### Computed density of states near the Fermi level and mean nearest-neighbour distance for single layers

Here are the calculated density of states near the Fermi level and mean nearest-neighbour distance of 10 single layers. Method: PBEsol, run in Quantum ESPRESSO.

```
crystal,DOS within 0.2 eV of the Fermi level (states/eV per atom),mean nearest-neighbour distance (Å)
Ge2PbC3,0.172,1.9471
WIN,0.527,2.3051
VMoS4,0.523,2.3428
VCl3,0.968,2.3484
PtWS4,0.459,2.3564
NbWSe3S,0.643,2.4795
TiMo2Se6,0.297,2.5024
TaMoTe2S2,0.569,2.5400
TiSnSe4,0.204,2.5807
TiTe2,0.484,2.7442
```

Of all crystals here, TiTe2 has the largest mean nearest-neighbour distance (2.7442 Å) and Ge2PbC3 the smallest mean nearest-neighbour distance (1.9471 Å). In this set, the density of states near the Fermi level does not follow the mean nearest-neighbour distance in any clear way. Compare VCl3 and PtWS4. Their mean nearest-neighbour distance is almost the same, 2.3484 Å and 2.3564 Å, but the density of states near the Fermi level differs: 0.968 states/eV per atom against 0.459 states/eV per atom.